Crystals that contain phosphorus: Fermi velocity, mean nearest-neighbour distance and band gap

The table lists the calculated Fermi velocity, mean nearest-neighbour distance and band gap of 11 crystals that contain phosphorus, obtained with WC in GPAW 26.7.0.

```json
[
  {"crystal": "AlP", "structure": "P6_3/mmc", "mean Fermi velocity (×10⁵ m/s)": 4.408, "mean nearest-neighbour distance (Å)": 2.346, "band gap (eV)": 0.00},
  {"crystal": "OsPbAsP", "structure": "P3m1", "mean Fermi velocity (×10⁵ m/s)": 4.651, "mean nearest-neighbour distance (Å)": 2.422, "band gap (eV)": 0.00},
  {"crystal": "AlP", "structure": "NiAs type", "mean Fermi velocity (×10⁵ m/s)": 5.792, "mean nearest-neighbour distance (Å)": 2.519, "band gap (eV)": 0.00},
  {"crystal": "IrPbAsP", "structure": "P3m1", "mean Fermi velocity (×10⁵ m/s)": 5.915, "mean nearest-neighbour distance (Å)": 2.418, "band gap (eV)": 0.00},
  {"crystal": "RhPbAsP", "structure": "P3m1", "mean Fermi velocity (×10⁵ m/s)": 6.096, "mean nearest-neighbour distance (Å)": 2.419, "band gap (eV)": 0.00},
  {"crystal": "AlP", "structure": "rock salt", "mean Fermi velocity (×10⁵ m/s)": 6.473, "mean nearest-neighbour distance (Å)": 2.522, "band gap (eV)": 0.00},
  {"crystal": "In2SbP", "structure": "P4/mmm", "mean Fermi velocity (×10⁵ m/s)": 7.581, "mean nearest-neighbour distance (Å)": 2.880, "band gap (eV)": 0.00},
  {"crystal": "ScP2", "structure": "P6/mmm", "mean Fermi velocity (×10⁵ m/s)": 8.096, "mean nearest-neighbour distance (Å)": 2.526, "band gap (eV)": 0.00},
  {"crystal": "Ga2SbP", "structure": "P4/mmm", "mean Fermi velocity (×10⁵ m/s)": 8.150, "mean nearest-neighbour distance (Å)": 2.714, "band gap (eV)": 0.00},
  {"crystal": "BP", "structure": "NiAs type", "mean Fermi velocity (×10⁵ m/s)": 10.468, "mean nearest-neighbour distance (Å)": 2.169, "band gap (eV)": 0.00},
  {"crystal": "BP", "structure": "rock salt", "mean Fermi velocity (×10⁵ m/s)": 10.943, "mean nearest-neighbour distance (Å)": 2.151, "band gap (eV)": 0.00}
]
```

Mean nearest-neighbour distance and Fermi velocity are not clearly related in these crystals. Among these crystals the mean nearest-neighbour distance is largest for In2SbP (2.880 Å) and smallest for BP (rock salt) (2.151 Å).